# Crystals that contain selenium: band gap and mean nearest-neighbour distance

Using WC in GPAW, the band gap and mean nearest-neighbour distance were calculated for 12 crystals that contain selenium, and the results are tabulated below.

| crystal | structure | band gap (eV) | mean nearest-neighbour distance (Å) |
|---|---|---|---|
| GaPSe2S2 | C2 | 1.452 | 2.161 |
| FeTeSe | Pmn2_1 | 0.213 | 2.403 |
| ZnCdSe2 | R3m | 0.596 | 2.488 |
| MgPbTeSe | P3m1 | 0.909 | 2.762 |
| AgAu2PSe4 | I-42m | 0.000 | 2.401 |
| SnSe | rock salt | 0.000 | 2.969 |
| Mg3Zn3Se2S4 | P3m1 | 1.674 | 2.391 |
| SnSe | CsCl type | 0.000 | 3.122 |
| PbSe | CsCl type | 0.000 | 3.206 |
| BeCdSeS | P3m1 | 0.996 | 2.286 |
| Zn2TeSe | P-6m2 | 0.000 | 2.710 |
| Li2HfPbSe4 | Pmm2 | 0.393 | 2.703 |

Where the mean nearest-neighbour distance is larger, the band gap is mostly smaller. MgPbTeSe and AgAu2PSe4 run against this: MgPbTeSe has the larger mean nearest-neighbour distance (2.762 Å against 2.401 Å), yet its band gap is larger, 0.909 eV against 0.000 eV.

Crystals that contain sulfur (3 in the table) average 1.374 eV in band gap, and the rest 0.235 eV. Compare AgAu2PSe4 and Mg3Zn3Se2S4: close in mean nearest-neighbour distance (2.401 Å, 2.391 Å), they are well apart in band gap (0.000 eV, 1.674 eV). Measured band gaps are usually larger than those calculated with WC.